Below are 9 films that contain aluminium with their surface energy and mean nearest-neighbour distance. Each value was calculated in VASP with PBE.

| crystal | crystal structure | film | surface energy (J/m²) | mean nearest-neighbour distance (Å) |
|---|---|---|---|---|
| GaAlN2(100) | Pmn2_1 | 4.8 Å | 2.01 | 1.850 |
| Al2CoNi2(010) | Imm2 | 7.0 Å | 1.99 | 2.418 |
| Al3Ni2Cu2(001) | C2/m | 5.9 Å | 1.73 | 2.393 |
| BeAl2Ni3(010) | Cmmm | 6.0 Å | 1.43 | 2.344 |
| AlAu(010) | P2_1/m | 7.0 Å | 0.99 | 2.543 |
| Al2AsP(010) | Cm | 6.0 Å | 0.85 | 2.382 |
| AlGa4SbAs4(100) | Imm2 | 6.2 Å | 0.59 | 2.506 |
| Al4GaSbAs4(11-20) | R3m | 8.3 Å | 0.58 | 2.486 |
| Al2In3Sb3As2(100) | Imm2 | 8.9 Å | 0.42 | 2.657 |

The table shows a trend. Where the mean nearest-neighbour distance is larger, the surface energy is mostly lower. Compare Al2CoNi2(010) and BeAl2Ni3(010). Al2CoNi2(010) has the larger mean nearest-neighbour distance, 2.418 Å against 2.344 Å. But its surface energy is higher, 1.99 J/m² against 1.43 J/m². Among these crystals, the surface energy of GaAlN2(100) is highest, at 2.01 J/m². The surface energy of Al2In3Sb3As2(100) is lowest, at 0.42 J/m². The 4 crystals that contain arsenic have a mean surface energy of 0.61 J/m². The others have a mean of 1.63 J/m². Al3Ni2Cu2(001) and Al2AsP(010) have nearly the same mean nearest-neighbour distance (2.393 Å and 2.382 Å). Their surface energy differs clearly: 1.73 J/m² against 0.85 J/m².